I've put the distance to the site's neighbours and maximum gap near the Fermi level of 10 point defects in crystals that contain platinum into the table below. The figures come from PBEsol calculations run in VASP.

```
crystal,crystal structure,defect,mean distance to neighbours (Å),max. gap near the Fermi level (eV)
Pt2SnS6,–,"Br-doped, sheet, cell of 27 atoms",2.88,1.059
PtS2,–,"14.3% Al, sheet",2.41,1.894
LiPt2S3,R-3m,12.5% Co,2.19,0.354
PtP2,Pa-3,"Te-doped, cell of 48 atoms",2.51,1.015
La2Pt2O7,Fd-3m,"Bi-doped, cell of 44 atoms",2.48,0.712
Cs2PtH6,Fm-3m,"Cr-doped, cell of 36 atoms",1.69,2.110
ZrPtSi,half-Heusler,"Sb-doped, cell of 24 atoms",2.72,1.328
PtSe2,–,"8.33% In, sheet",2.72,1.241
PtS,P4_2/mmc,"N-doped, cell of 32 atoms",2.11,0.445
Rb2PtCl6,Fm-3m,"Ba-doped, cell of 36 atoms",3.35,1.651
```

The distance to the site's neighbours and the maximum gap near the Fermi level seem to vary quite independently of each other in these crystals.